# Point defects in crystals that contain selenium, change in volume per atom and distance to the site's neighbours from calculation

The table lists the calculated change in volume per atom and distance to the site's neighbours of 18 point defects in crystals that contain selenium, obtained with PBE+D3(BJ) in GPAW.

| crystal | crystal structure | defect | change in volume (%) | mean distance to neighbours (Å) |
|---|---|---|---|---|
| In2SeS | P-6m2 | 25% Si, +0.8% biaxial strain in the (0001) plane | -3.665 | 2.4855 |
| NbWSe4 | P-3m1 | Cl-doped, cell of 36 atoms | -0.433 | 2.5151 |
| W2SeS3 | P3m1 | 12.5% V | -1.018 | 2.3636 |
| MoSe2 | P6_3/mmc | 25% Nb, +3% biaxial strain in the (0001) plane | -0.061 | 2.5856 |
| Ga2In2Se3S | P3m1 | Br-doped, cell of 32 atoms | 1.695 | 2.7846 |
| Sn2SeS3 | P3m1 | As-doped, +1% biaxial strain in the (0001) plane, cell of 24 atoms | -3.068 | 2.7028 |
| Ga8Te4Se3S | P3m1 | 3.12% Zn | -0.610 | 2.5610 |
| HfSeS | Pm | 12.5% As | -0.835 | 2.6792 |
| V2SeS3 | P3m1 | 16.7% Br | 2.566 | 2.5053 |
| AlGaSeS | P3m1 | Ge-doped, cell of 32 atoms | 0.552 | 2.4608 |
| GaIn3Te2Se2 | P3m1 | I-doped, cell of 32 atoms | 1.047 | 2.8769 |
| TaSe2 | P6_3/mmc | S-doped, cell of 24 atoms | -0.659 | 2.4552 |
| InSe | P6_3/mmc | As-doped, cell of 32 atoms | -0.367 | 2.5969 |
| ZrSe2 | CdI2 type | 12.5% Sb | -0.699 | 2.9102 |
| SbSeI | Pnma | 12.5% Mg | -0.415 | 2.7679 |
| HfTiTe2Se2 | P3m1 | Sb-doped, cell of 24 atoms | -0.861 | 2.8403 |
| Mo2TeSe2S | P3m1 | 8.33% V | -0.598 | 2.4289 |
| GaIn3TeSe3 | P3m1 | Sb-doped, cell of 32 atoms | -0.494 | 2.6050 |

Among these crystals the change in volume per atom is largest for V2SeS3 with 16.7% Br (2.566 %) and smallest for In2SeS with 25% Si (-3.665 %). The table shows no clear relation between change in volume per atom and distance to the site's neighbours.